### Crystals that contain phosphorus: calculated minimum direct gap and elastic constant C11

The values of minimum direct gap and elastic constant C11 below were calculated, not measured. They cover 18 crystals that contain phosphorus and were obtained with r2SCAN in GPAW. The mean atomic mass column is derived from the formula alone.

```
crystal	minimum direct gap (eV)	mean atomic mass (u)	C11 (GPa)
Na3PSe4 (I-43m)	1.516	52.0	40.9
KSnP (P6_3mc)	1.240	62.9	70.9
In4SbP3 (P-43m)	0.354	84.2	88.3
Ga2InSb2P (I-4m2)	0.299	88.1	108.1
AlInP2 (P3m1)	2.046	50.9	136.6
AlIn2P3 (I-4m2)	1.771	58.3	137.9
Al3SbP2 (P3m1)	1.239	44.1	139.4
Ga3InAsP3 (P3m1)	1.143	61.5	144.3
AlGaInP3 (P3m1)	1.517	50.7	149.5
Al3Ga3As5P (P3m1)	1.532	58.0	149.6
Al4As3P (P-4m2)	1.805	45.5	150.7
AlP (wurtzite)	2.915	29.0	163.8
GaP (Pa-3)	0.538	50.3	166.9
GaP (wurtzite)	1.739	50.3	171.0
Ga2BP3 (P3m1)	1.095	40.5	186.6
PdP2 (Pa-3)	0.840	56.1	343.4
B2AsP (P-4m2)	1.492	31.9	376.2
BP (wurtzite)	2.900	20.9	426.8
```

Of all entries, BP has the highest elastic constant C11 (426.8 GPa). Na3PSe4 has the lowest (40.9 GPa). The elastic constant C11 and the mean atomic mass tend to move in opposite directions. PdP2 and Al3SbP2 go against the tendency. The elastic constant C11 is higher for PdP2, at 343.4 GPa against 139.4 GPa. Its mean atomic mass is still higher, at 56.1 u against 44.1 u.